# Table: volume per atom and density of crystals of space group P6/mmm

This entry records the volume per atom and density of 16 crystals of space group P6/mmm. The values came from PBE calculations run in VASP. The mean atomic mass in the table was not calculated in these runs. It follows from the formula.

| crystal | mean atomic mass (u) | volume per atom (Å³) | density (g/cm³) |
|---|---|---|---|
| BeCd2S3 | 55 | 23.86 | 3.83 |
| Be2Ir | 70 | 10.08 | 11.54 |
| RbBr | 83 | 47.36 | 2.90 |
| NaF2 | 20 | 13.00 | 2.60 |
| BF | 15 | 12.74 | 1.94 |
| Ba2Mo | 124 | 31.91 | 6.43 |
| La2Ta | 153 | 28.13 | 9.03 |
| KZr2 | 74 | 28.56 | 4.29 |
| FePt3 | 160 | 19.04 | 13.98 |
| SrO | 52 | 24.27 | 3.54 |
| La5PdBr2 | 120 | 28.83 | 6.92 |
| AlIn3Sb2 | 102 | 29.27 | 5.82 |
| Ta2Se5 | 108 | 23.53 | 7.63 |
| CuRu4 | 94 | 21.45 | 7.24 |
| NaMg2Si2 | 26 | 25.74 | 1.65 |
| Y2Fe | 78 | 23.27 | 5.56 |

Crystals with a higher density mostly had a higher mean atomic mass as well. Against this tendency, the mean atomic mass of Be2Ir (70 u) was lower than that of Ba2Mo (124 u), even though Be2Ir had the higher density (11.54 g/cm³ against 6.43 g/cm³). Density is mean atomic mass divided by volume per atom. The atoms of Ba2Mo were heavier than those of Be2Ir, but they also occupied more space, 31.91 Å³ against 10.08 Å³. The larger volume made Ba2Mo the less dense crystal. The density was highest for FePt3 (13.98 g/cm³) and lowest for NaMg2Si2 (1.65 g/cm³).